### Crystals of space group Pnnm: minimum direct gaps

The minimum direct gaps given here for 6 crystals of space group Pnnm are computed values. They come from PBE calculations carried out with Quantum ESPRESSO. The mean atomic mass in the table comes from the formula alone. No calculation was needed for it.

\begin{tabular}{lrr}
\hline
crystal & minimum direct gap (eV) & mean atomic mass (u) \\
\hline
Mg3B2O6 & 5.52 & 17 \\
GaHO2 & 3.16 & 26 \\
MoP2O8 & 1.15 & 26 \\
Mg3B2S6 & 1.98 & 26 \\
FeP2 & 0.61 & 39 \\
Mg3B2Se6 & 1.43 & 52 \\
\hline
\end{tabular}

Of all crystals listed, Mg3B2O6 has the largest minimum direct gap (5.52 eV). FeP2 has the smallest minimum direct gap (0.61 eV). There is an inverse tendency between minimum direct gap and mean atomic mass. Crystals with a larger minimum direct gap mostly show a lower mean atomic mass. Compare Mg3B2Se6 with MoP2O8. The minimum direct gap is 1.43 eV for Mg3B2Se6 and 1.15 eV for MoP2O8. The mean atomic mass, however, is 52 u for Mg3B2Se6 and 26 u for MoP2O8, so that of Mg3B2Se6 is higher.